For 14 crystals that contain barium I calculated the band gaps with PBEsol, using ABINIT, and collected the results below. The crystal structures were relaxed with PBE beforehand. The mean atomic mass column isn't a calculated result. It follows directly from the formula.

```
crystal	mean atomic mass (u)	band gap (eV)
Ba2HfTiO6 (Amm2)	60	2.812
Ba2TiSnO6 (P4/mmm)	54	1.597
BaO2 (I4/mmm)	56	2.129
CsBaBr2Cl (P4/mmm)	93	4.056
Ba2ZrO4 (I4/mmm)	61	3.036
BaTiO3 (P4mm)	47	1.771
Ba2ZrHfO6 (Fm-3m)	64	3.262
BaZr2PbO6 (P4/mmm)	62	3.159
Ba2SnO4 (I4/mmm)	65	2.348
Ba3SrBiSb (Imm2)	138	0.000
Ba2ZrTiO6 (P4/mmm)	51	1.769
Ba2TaBiO6 (R-3)	76	2.514
BaCaZr2O6 (P4/mmm)	46	3.146
Ba2HfTiO6 (P4/mmm)	60	1.765
```

CsBaBr2Cl has the largest band gap in the table at 4.056 eV, and Ba3SrBiSb the smallest at 0.000 eV. Band gap and mean atomic mass don't follow each other in any obvious way here.

One thing to remember: PBEsol tends to underestimate band gaps relative to measurement.